### Table of substitution energy, density of states near the Fermi level, distance to the site's neighbours and change in volume per atom for point defects in crystals that contain silicon

Below are 8 point defects in crystals that contain silicon with their substitution energy, density of states near the Fermi level, distance to the site's neighbours and change in volume per atom. I computed every value in the unnamed code at the HSE06 level.

```
crystal,crystal structure,defect,substitution energy (eV),DOS within 0.4 eV of the Fermi level (states/eV per atom),mean distance to neighbours (Å),change in volume (%)
TaSi4C5,P3m1,"Ga-doped, cell of 40 atoms",-0.3,0.035,2.030,-0.9
Sc5Si3,P6_3/mcm,"Ti-doped, cell of 48 atoms",0.4,0.444,2.770,-0.9
WSi2,I4/mmm,"Al-doped, cell of 27 atoms",3.7,0.129,2.648,0.9
WMoSi2Ge2,Amm2,"Zr-doped, cell of 36 atoms",0.1,0.183,2.710,1.6
Ta5Si3,I4/mcm,"In-doped, cell of 32 atoms",2.0,0.273,2.852,1.7
Ni3Si,Cu3Au type,"Sb-doped, cell of 32 atoms",1.1,0.302,2.539,2.5
CoSi2,fluorite,"In-doped, cell of 48 atoms",3.7,0.239,2.615,3.2
NiSi2,fluorite,"As-doped, cell of 24 atoms",4.6,0.277,2.534,5.2
```

I see a tendency for crystals with a higher substitution energy to have a larger change in volume per atom too, with some exceptions. This does not hold for Al-doped WSi2 and Sb-doped Ni3Si: Al-doped WSi2 has the higher substitution energy of the two, 3.7 eV against 1.1 eV, and still the smaller change in volume per atom, 0.9 % against 2.5 %. Defect energies in this data set refer to neutral defects, with atoms exchanged with the pure elements.